Computed values of minimum direct gaps for crystals that contain silver

Listed in the table are the minimum direct gaps of 10 crystals that contain silver, computed with PBEsol using the SIESTA code. Keep in mind that a different method, PBE, was used to relax the crystal structures before these calculations were done. The column with the mean atomic mass follows from the formula alone, not from the calculations. These results do not show that every crystal listed can be made. Some of them have so far existed only on paper.

| crystal | structure | mean atomic mass (u) | minimum direct gap (eV) |
|---|---|---|---|
| AgBS2 | I-42d | 46 | 2.166 |
| TaNbAg2O6 | R3 | 59 | 1.995 |
| LiAgF2 | Pmn2_1 | 38 | 1.583 |
| LiTa2AgO6 | Cmmm | 57 | 1.510 |
| TaNbAg2O6 | C2 | 59 | 1.497 |
| LaAgSO | P4/nmm | 74 | 1.332 |
| AgReS4 | I4_1/amd | 70 | 1.230 |
| Mn2InAgTe4 | I-42m | 105 | 1.164 |
| Ag2BrCl | Imma | 83 | 0.754 |
| Ag2GeS3 | Cmc2_1 | 64 | 0.582 |

The minimum direct gap ranges from 0.582 eV for Ag2GeS3 up to 2.166 eV for AgBS2. A larger minimum direct gap and a lower mean atomic mass tend to go together in these crystals, even if not every crystal fits the pattern. One exception is worth pointing out: LaAgSO has a larger minimum direct gap than Ag2GeS3 (1.332 eV against 0.582 eV), but its mean atomic mass is higher, 74 u compared with 64 u.